## The density, band gap and mean nearest-neighbour distance of crystals that contain aluminium

The table lists the density, band gap and mean nearest-neighbour distance of 10 crystals that contain aluminium, calculated with LAK in VASP 6.6.1. The mean atomic mass is listed for reference. It was not computed. It is fixed by the formula.

\begin{tabular}{lrrrr}
\hline
crystal & mean atomic mass (u) & density (g/cm³) & band gap (eV) & mean nearest-neighbour distance (Å) \\
\hline
GaAlP2 (R3m) & 39.7 & 3.09 & 1.4 & 2.309 \\
Al5As2N3 (I-4m2) & 32.7 & 3.70 & 0.0 & 2.058 \\
Al2AsP (P-3m1) & 40.0 & 3.88 & 0.0 & 2.566 \\
AlSb (wurtzite) & 74.4 & 4.01 & 1.4 & 2.711 \\
AlAgSeS (I2\_12\_12\_1) & 61.5 & 4.28 & 2.4 & 2.402 \\
YAl2GaN4 (Cm) & 33.6 & 4.37 & 2.9 & 1.946 \\
AlGa (CsCl type) & 48.4 & 4.68 & 0.0 & 2.813 \\
AlIn2Sb2N (I-4m2) & 85.7 & 5.27 & 0.0 & 2.507 \\
Nb3Al (Pm-3n) & 76.4 & 7.01 & 0.0 & 2.703 \\
HfAlPd2 (I4/mmm) & 104.6 & 10.26 & 0.0 & 2.801 \\
\hline
\end{tabular}

Now compare density and mean atomic mass. Crystals with a higher density mostly have a higher mean atomic mass as well. This is a tendency, not a strict rule. Not every pair follows the trend. For YAl2GaN4 the density is 4.37 g/cm³ and the mean atomic mass is 33.6 u. For Al2AsP they are 3.88 g/cm³ and 40.0 u. So YAl2GaN4 has the higher density, but its mean atomic mass is lower. The atoms of Al2AsP are heavier than those of YAl2GaN4. Still, Al2AsP has the lower density. This is fully explained by volume. The volume per atom is 17.082 Å³ for Al2AsP and 12.748 Å³ for YAl2GaN4.